Computed mean nearest-neighbour distance and surface energy of films with (010) faces that contain molybdenum

The following mean nearest-neighbour distance and surface energy of 8 films with (010) faces that contain molybdenum were calculated with SevenNet at the SevenNet-0 level.

| crystal | crystal structure | film | mean nearest-neighbour distance (Å) | surface energy (J/m²) |
|---|---|---|---|---|
| IrMoO5(010) | Amm2 | 9.9 Å | 1.901 | 0.429 |
| VMo2Si5Ge(010) | Cm | 9.0 Å | 2.516 | 1.064 |
| WMoSi3Ge(010) | Amm2 | 4.6 Å | 2.513 | 1.080 |
| W2MoSi5Ge(010) | Cm | 9.1 Å | 2.543 | 1.117 |
| TiMoSi2(010) | P2_1/m | 8.0 Å | 2.491 | 1.571 |
| TiMo(010) | Cmmm | 11.7 Å | 2.682 | 2.340 |
| NbMo(010) | Cmmm | 11.5 Å | 2.750 | 2.372 |
| Ta2WMo(010) | Immm | 9.2 Å | 2.718 | 2.504 |

The mean nearest-neighbour distances span 1.901 Å (IrMoO5(010)) to 2.750 Å (NbMo(010)). The mean nearest-neighbour distance tends to follow the surface energy: a higher surface energy usually comes with a larger mean nearest-neighbour distance. TiMoSi2(010) and VMo2Si5Ge(010) go against this tendency: TiMoSi2(010) has the higher surface energy (1.571 J/m² against 1.064 J/m²), yet its mean nearest-neighbour distance is smaller (2.491 Å against 2.516 Å).